### Results for crystals that contain silicon: volume per atom and density

This table holds volume per atom and density of 8 crystals that contain silicon, all worked out by calculation in VASP 6.6.1 with LDA.

| crystal | volume per atom (Å³) | density (g/cm³) |
|---|---|---|
| MgSiN2 (R3m) | 10.621 | 3.143 |
| Ni2PdPtSi2 (P3m1) | 12.790 | 10.279 |
| W2MoSi6 (C222) | 13.161 | 8.862 |
| SiSn (Imm2) | 26.237 | 4.645 |
| VSi2 (I4/mmm) | 12.343 | 4.803 |
| Si2GeSn (P3m1) | 23.525 | 4.368 |
| NiPd4Pt3Si8 (Pm) | 14.173 | 9.478 |
| SiGePb2O8 (C2/m) | 10.986 | 8.100 |

The lowest density is that of MgSiN2, 3.143 g/cm³. The highest is that of Ni2PdPtSi2, 10.279 g/cm³. The volume per atom and the density show no obvious connection here. Density equals the mean atomic mass divided by the volume per atom. With mass in u and volume in Å³, multiplying by 1.6605 gives g/cm³.